Calculated minimum direct gaps of crystals of space group R3m

Below are 8 crystals of space group R3m with their minimum direct gaps, calculated with PBE using GPAW. The structures come from an earlier relaxation with PBEsol. The mean atomic mass is not a calculated result. It follows from the formula.

| crystal | minimum direct gap (eV) | mean atomic mass (u) |
|---|---|---|
| ZnBeS2 | 3.3 | 34.6 |
| ScAlN2 | 3.2 | 25.0 |
| ZnGaPS | 1.9 | 49.5 |
| AlBP2 | 1.5 | 24.9 |
| ScInN2 | 1.4 | 46.9 |
| HgPbAsBr | 1.2 | 140.7 |
| Pt4Te3SeS4 | 0.8 | 114.2 |
| Cd2TeSe | 0.3 | 107.8 |

- The largest minimum direct gap belongs to ZnBeS2 (3.3 eV), the smallest minimum direct gap to Cd2TeSe (0.3 eV).
- As a rule, a larger minimum direct gap comes with a lower mean atomic mass here, with some exceptions.
- ZnBeS2 and AlBP2 run the other way. The minimum direct gap of ZnBeS2, at 3.3 eV, is larger than the 1.5 eV of AlBP2, yet the mean atomic mass of ZnBeS2 is higher, at 34.6 u against 24.9 u.